Density of states near the Fermi level, degree of spin polarisation near the Fermi level and maximum atomic spin moment of crystals that contain tin

The table below holds 9 crystals that contain tin. Its columns give the density of states near the Fermi level, degree of spin polarisation near the Fermi level and maximum atomic spin moment. The values come from calculations with r2SCAN+rVV10 in VASP. These calculations use structures that were relaxed with PBE. Note the difference in origin: the mean atomic mass is set by the formula, while the other values are calculated.

| crystal | structure | DOS within 0.2 eV of the Fermi level (states/eV per atom) | mean atomic mass (u) | degree of spin polarisation (%) | max. spin moment of an atom (μB) |
|---|---|---|---|---|---|
| Ba2RuSnO6 | P4/mmm | 0.189 | 59.0 | 69 | 1.607 |
| NbFeSn2O6 | P4/mmm | 0.083 | 48.2 | 48 | 4.088 |
| MnCu2SnS4 | I-42m | 0.034 | 53.6 | 18 | 4.293 |
| Sr2RuSnO6 | C2/m | 0.427 | 49.1 | 100 | 1.491 |
| Mn2CoSnO6 | R3 | 0.413 | 38.4 | 100 | 4.195 |
| Mn2CoSn | F-43m | 0.321 | 71.9 | 1 | 3.804 |
| Mn2FeSnO6 | R3 | 0.648 | 38.0 | 30 | 4.491 |
| LaRu3Sn2 | P6/mmm | 0.874 | 113.3 | 32 | 0.617 |
| TiSn | P-3m1 | 0.792 | 83.3 | 25 | 1.079 |

- A higher mean atomic mass usually means a smaller maximum atomic spin moment in this table. The link is a tendency, not an exact one.
- MnCu2SnS4 and NbFeSn2O6 do not fit the tendency. MnCu2SnS4 has a higher mean atomic mass (53.6 u, against 48.2 u for NbFeSn2O6). Its maximum atomic spin moment is larger all the same (4.293 μB, against 4.088 μB).
- Mn2CoSn and Sr2RuSnO6 give another counterexample. Here Mn2CoSn has a higher mean atomic mass than Sr2RuSnO6, at 71.9 u versus 49.1 u. But the maximum atomic spin moment of Mn2CoSn is larger, at 3.804 μB versus 1.491 μB.
- The mean maximum atomic spin moment is 1.238 μB for the 3 crystals that contain ruthenium. It is 3.658 μB for the others.